### Calculated electron affinity, ionisation energy and band gap of films that contain nitrogen

Calculated values of electron affinity, ionisation energy and band gap are reported here for 15 films that contain nitrogen. They were obtained with GPAW 26.7.0 at the LDA level. The atomic positions and cell parameters used were those obtained from a previous r2SCAN relaxation.

```json
[
  {"crystal": "AlN(001)", "crystal structure": "rock salt", "film": "14.2 Å", "electron affinity (eV)": 1.6, "ionisation energy (eV)": 5.033, "band gap (eV)": 3.5},
  {"crystal": "Al2GaB3N6(10-10)", "crystal structure": "P31m", "film": "12.8 Å", "electron affinity (eV)": 2.7, "ionisation energy (eV)": 5.267, "band gap (eV)": 2.6},
  {"crystal": "AlBN2(11-20)", "crystal structure": "P3m1", "film": "5.7 Å", "electron affinity (eV)": 3.0, "ionisation energy (eV)": 5.386, "band gap (eV)": 2.4},
  {"crystal": "AlGa2N3(100)", "crystal structure": "Cmc2_1", "film": "14.2 Å", "electron affinity (eV)": 3.9, "ionisation energy (eV)": 6.243, "band gap (eV)": 2.4},
  {"crystal": "Si3N4(0001)", "crystal structure": "P6_3/m", "film": "5.9 Å", "electron affinity (eV)": 4.1, "ionisation energy (eV)": 6.396, "band gap (eV)": 2.3},
  {"crystal": "ZrBN2Cl(100)", "crystal structure": "I-4m2", "film": "7.8 Å", "electron affinity (eV)": 4.4, "ionisation energy (eV)": 6.696, "band gap (eV)": 2.3},
  {"crystal": "GaAlN2(11-20)", "crystal structure": "P3m1", "film": "6.3 Å", "electron affinity (eV)": 3.9, "ionisation energy (eV)": 6.128, "band gap (eV)": 2.3},
  {"crystal": "ScGaN2(11-20)", "crystal structure": "P3m1", "film": "6.7 Å", "electron affinity (eV)": 2.8, "ionisation energy (eV)": 4.735, "band gap (eV)": 2.0},
  {"crystal": "GaBN2(11-20)", "crystal structure": "P3m1", "film": "4.3 Å", "electron affinity (eV)": 4.1, "ionisation energy (eV)": 5.487, "band gap (eV)": 1.4},
  {"crystal": "AlB3P2N2(010)", "crystal structure": "Cm", "film": "7.6 Å", "electron affinity (eV)": 4.3, "ionisation energy (eV)": 5.087, "band gap (eV)": 0.8},
  {"crystal": "Al2PN(11-20)", "crystal structure": "R3m", "film": "8.7 Å", "electron affinity (eV)": 4.4, "ionisation energy (eV)": 5.154, "band gap (eV)": 0.7},
  {"crystal": "Al2GaN3(11-20)", "crystal structure": "P-3m1", "film": "8.7 Å", "electron affinity (eV)": 4.4, "ionisation energy (eV)": 4.958, "band gap (eV)": 0.6},
  {"crystal": "AlGa2B3N6(010)", "crystal structure": "Cm", "film": "4.3 Å", "electron affinity (eV)": 4.6, "ionisation energy (eV)": 5.213, "band gap (eV)": 0.6},
  {"crystal": "Ga2AsN(11-20)", "crystal structure": "R3m", "film": "5.4 Å", "electron affinity (eV)": 4.9, "ionisation energy (eV)": 5.162, "band gap (eV)": 0.3},
  {"crystal": "InN(10-10)", "crystal structure": "wurtzite", "film": "12.2 Å", "electron affinity (eV)": 5.3, "ionisation energy (eV)": 5.456, "band gap (eV)": 0.2}
]
```

AlN(001) shows the largest band gap of all entries, 3.5 eV. At the other end of the range lies InN(10-10), with 0.2 eV. Crystals with a larger band gap generally have a smaller electron affinity, although the trend is not without exceptions. ZrBN2Cl(100) and GaBN2(11-20) depart from this trend: ZrBN2Cl(100) has the larger band gap (2.3 eV against 1.4 eV), yet its electron affinity is larger (4.4 eV against 4.1 eV).